Computed change in volume per atom and distance to the site's neighbours for a set of point defects in crystals that contain titanium

The table lists the change in volume per atom and distance to the site's neighbours of 9 point defects in crystals that contain titanium. We calculate all values with PBE in the unnamed code.

```
crystal	crystal structure	defect	change in volume (%)	mean distance to neighbours (Å)
Ti3O	P-31c	Cl-doped, cell of 48 atoms	1.93	2.3053
HfTi3C2N2	Pm	Nb-doped, cell of 32 atoms	0.80	2.1843
TiW7	P2/m	V-doped, cell of 32 atoms	-0.45	2.7294
TiSi	Pnma	6.25% Nb	0.23	2.6518
La4Ti3O12	R-3	Hf-doped, cell of 38 atoms	-1.39	2.1383
Ti3Ni4	R-3	Cu-doped, cell of 28 atoms	0.50	2.6856
HfTiSi2	Pmc2_1	V-doped, cell of 32 atoms	-0.63	2.6660
Ti6TaVC4	Cm	Hf-doped, cell of 24 atoms	1.73	2.2346
Ti3WC4	R-3m	Ta-doped, cell of 32 atoms	0.67	2.1898
```

The change in volume per atom and the distance to the site's neighbours show no clear relation in this table. We split the table into the 3 crystals that contain carbon and the others. Their mean change in volume per atom is 1.07 % and 0.03 %, respectively. Cl-doped Ti3O has the largest change in volume per atom in the table (1.93 %), and Hf-doped La4Ti3O12 has the smallest change in volume per atom (-1.39 %).